The following data cover 11 crystals of space group C2/c that contain tin. For each crystal they give the formation energy, density and mean nearest-neighbour distance, calculated with MACE-MPA-0 in MACE.

```
crystal    formation energy (eV/atom)  density (g/cm³)  mean nearest-neighbour distance (Å)
In2CuSn2                       0.0087             7.30                                 2.77
SnPb2TeS2                     −0.4222             6.85                                 2.97
GeSn3                          0.0940             6.81                                 2.90
SiGe2SnO8                     −1.9846             5.85                                 1.86
GeSnO3                        −1.6230             5.12                                 1.85
SnO2                          −1.5571             4.91                                 1.99
Cs4SnO4                       −1.5764             4.82                                 2.42
CdSi2SnO6                     −2.2708             4.77                                 1.77
Na2SnO3                       −1.8653             4.66                                 2.21
MgSi2SnO6                     −2.6182             4.05                                 1.75
Si2SnO6                       −2.5331             3.96                                 1.68
```

The density ranges from 3.96 g/cm³ for Si2SnO6 to 7.30 g/cm³ for In2CuSn2. Where the density is higher, the formation energy is usually higher as well. One exception concerns SiGe2SnO8 and Cs4SnO4. Of the two, SiGe2SnO8 has the higher density, at 5.85 g/cm³ compared with 4.82 g/cm³. Its formation energy of −1.9846 eV/atom is nevertheless lower than the −1.5764 eV/atom found for Cs4SnO4.